# Calculated values of bulk modulus, mean nearest-neighbour distance and Debye temperature, crystals of space group Cmmm

The following 19 crystals of space group Cmmm were calculated with MACE-MPA-0 in MACE. The table gives their bulk modulus, mean nearest-neighbour distance and Debye temperature.

| crystal | bulk modulus (GPa) | mean nearest-neighbour distance (Å) | elastic Debye temperature (K) |
|---|---|---|---|
| Mg5ZnS6 | 72.37 | 2.591 | 502.0 |
| HfTaNb2C4 | 331.78 | 2.251 | 640.3 |
| TaAlCo | 173.77 | 2.661 | 305.3 |
| AlWS4 | 58.69 | 2.337 | 304.2 |
| Fe5Pt2Os | 191.60 | 2.630 | 344.4 |
| SrPd3Pt2 | 116.13 | 2.784 | 258.6 |
| Ba2SrSn3O9 | 134.42 | 2.245 | 479.3 |
| Lu2CoRu5B4 | 206.78 | 2.285 | 419.8 |
| WMo | 339.12 | 2.734 | 399.5 |
| ZrHf2VN4 | 239.74 | 2.212 | 504.7 |
| FeNi2Pt | 207.94 | 2.604 | 375.2 |
| InAsO4 | 169.18 | 1.907 | 541.8 |
| Ba3Zr2HfO9 | 152.56 | 2.285 | 487.7 |
| Mg5CuO6 | 157.03 | 2.120 | 760.3 |
| ZrSi3O8 | 244.86 | 1.824 | 920.4 |
| HfFeH2 | 190.99 | 1.932 | 367.4 |
| NbReW | 354.54 | 2.714 | 381.7 |
| Al4CoPtIr2 | 219.33 | 2.550 | 363.8 |
| Zr3VN4 | 213.01 | 2.233 | 593.4 |

Crystals with a higher Debye temperature tend to have a smaller mean nearest-neighbour distance, though not without exception. Compare Mg5ZnS6 and HfFeH2: the Debye temperature is 502.0 K for Mg5ZnS6 and 367.4 K for HfFeH2, so Mg5ZnS6 has the higher Debye temperature. Its mean nearest-neighbour distance is nevertheless larger, at 2.591 Å against 1.932 Å. A close match in Debye temperature (367.4 K for HfFeH2, 363.8 K for Al4CoPtIr2) does not carry over to mean nearest-neighbour distance, which is 1.932 Å for HfFeH2 and 2.550 Å for Al4CoPtIr2.